**Band gap and formation energy of crystals that contain fluorine**

For 13 crystals that contain fluorine, the table gives band gap and formation energy as calculated with PBEsol in VASP 6.6.1. The column of mean atomic mass follows from the formula alone.

| crystal | band gap (eV) | mean atomic mass (u) | formation energy (eV/atom) |
|---|---|---|---|
| PbF2 (rutile) | 3.610 | 82 | -2.288 |
| Rb5PF2 (P4/mmm) | 0.000 | 62 | -1.351 |
| Cs2CoCuF6 (Fm-3m) | 0.000 | 50 | -2.077 |
| TaSb3O8F4 (Fmmm) | 0.533 | 47 | -1.839 |
| K2CuBiF6 (P4/mmm) | 0.000 | 46 | -2.175 |
| Sr2ClF3 (Pn-3m) | 5.798 | 45 | -3.416 |
| Rb2NaScF6 (Fm-3m) | 7.057 | 35 | -3.334 |
| RbBrF6 (R-3) | 3.987 | 35 | -1.614 |
| Na3Cu2F5 (I4/mmm) | 0.221 | 29 | -1.918 |
| Na4BrF3 (Pm-3m) | 5.000 | 29 | -2.255 |
| MgF2 (fluorite) | 6.274 | 21 | -3.433 |
| Na2LiF3 (Immm) | 6.635 | 18 | -2.760 |
| Ca4H7F (P-43m) | 0.854 | 16 | -1.002 |

Ca4H7F shows the highest formation energy here (-1.002 eV/atom), MgF2 the lowest (-3.433 eV/atom). A tendency is clear: where the formation energy is higher, the band gap is mostly smaller. Compare RbBrF6 with K2CuBiF6: RbBrF6 has the higher formation energy, -1.614 eV/atom against -2.175 eV/atom, and still its band gap (3.987 eV) is larger than that of K2CuBiF6 (0.000 eV). The same kind of exception occurs for Ca4H7F against Cs2CoCuF6. With -1.002 eV/atom, Ca4H7F has the higher formation energy of the two (-2.077 eV/atom for Cs2CoCuF6), while its band gap of 0.854 eV is larger than the 0.000 eV of Cs2CoCuF6.